## Computed electron affinity, ionisation energy and minimum direct gap for films that contain oxygen

I've put the electron affinity, ionisation energy and minimum direct gap of 17 films that contain oxygen into the table below. The figures come from HSEsol calculations run in VASP. Bear in mind that the structures were relaxed with a different method, PBE, before these runs.

```
crystal,crystal structure,film,electron affinity (eV),ionisation energy (eV),minimum direct gap (eV)
GeO2(0001),P3_121,11.6 Å,4.656,9.8,5.326
SiO2(0001),P3_121,5.5 Å,4.448,9.6,5.224
ZrGeO4(100),I-4m2,3.9 Å,4.230,9.0,4.848
HfTiO4(100),Pmn2_1,7.8 Å,3.063,8.5,5.496
SnO2(110),–,"7 Å, Sn at the surface",5.135,8.0,2.966
MgGeO3(001),C2/c,10.3 Å,4.171,7.9,3.774
YAlO3(11-20),R-3c,10.6 Å,2.148,7.6,5.520
Zr2Sn3O10(110),–,"7 Å, Zr at the surface",3.792,7.1,3.306
Al2O3(0001),R-3c,4.4 Å,1.913,6.8,4.904
MgZnO2(11-20),R3m,8.2 Å,3.331,6.8,3.553
MgHf2O5(001),Cmcm,10.5 Å,1.652,6.6,5.224
LaAlCu2O4(11-20),–,"8 Å, Al at the surface",2.859,6.4,3.532
BaMgAg2O4(001),–,"9 Å, Mg at the surface",4.425,6.3,1.891
Bi2SeO2(101),I4/mmm,3.7 Å,3.365,5.7,2.641
CaHfTeO2(100),I4mm,3.8 Å,2.447,4.9,2.420
NaAgO(110),half-Heusler,6.0 Å,3.158,4.5,1.381
Ba2Sr3O5(001),–,"13 Å, Ba at the surface",1.033,3.2,2.498
```

The minimum direct gap ranges from 1.381 eV for NaAgO(110) up to 5.520 eV for YAlO3(11-20). On the whole, crystals with a larger minimum direct gap also have a higher ionisation energy, though not without exceptions. MgHf2O5(001) has a larger minimum direct gap than SnO2(110) (5.224 eV against 2.966 eV), but its ionisation energy, 6.6 eV, is lower than that of SnO2(110), 8.0 eV. YAlO3(11-20) is another exception: its minimum direct gap is larger than that of ZrGeO4(100) (5.520 eV against 4.848 eV), yet its ionisation energy is lower (7.6 eV against 9.0 eV). Compare GeO2(0001) and MgHf2O5(001): nearly equal in minimum direct gap (5.326 eV, 5.224 eV), yet clearly apart in ionisation energy (9.8 eV, 6.6 eV).